# Calculated mean nearest-neighbour distance and Young's modulus for crystals that contain titanium

The table below lists the mean nearest-neighbour distance and Young's modulus of 7 crystals that contain titanium, calculated with MACE-MPA-0 in MACE 0.3.16.

| crystal | mean nearest-neighbour distance (Å) | Young's modulus (GPa) |
|---|---|---|
| Rb4TiSe4 (P-43m) | 2.88 | 20 |
| Ti2CuIr (P4/mmm) | 2.67 | 84 |
| TiVSi4 (Amm2) | 2.46 | 216 |
| Hf2TiMoSi2 (P2_1/m) | 2.61 | 225 |
| Hf2Ti2CN (P2) | 2.13 | 230 |
| BaSrTiMnO6 (Pmmm) | 2.13 | 231 |
| NaLaTi2O6 (Fm-3m) | 2.11 | 261 |

The upper end of the mean nearest-neighbour distance range was 2.88 Å, for Rb4TiSe4. The lower end was 2.11 Å, for NaLaTi2O6. As a rule, where the mean nearest-neighbour distance was larger, the Young's modulus was lower. Hf2TiMoSi2 and TiVSi4 went against this trend. Hf2TiMoSi2 had the larger mean nearest-neighbour distance of the two (2.61 Å against 2.46 Å), yet its Young's modulus was higher: 225 GPa against 216 GPa.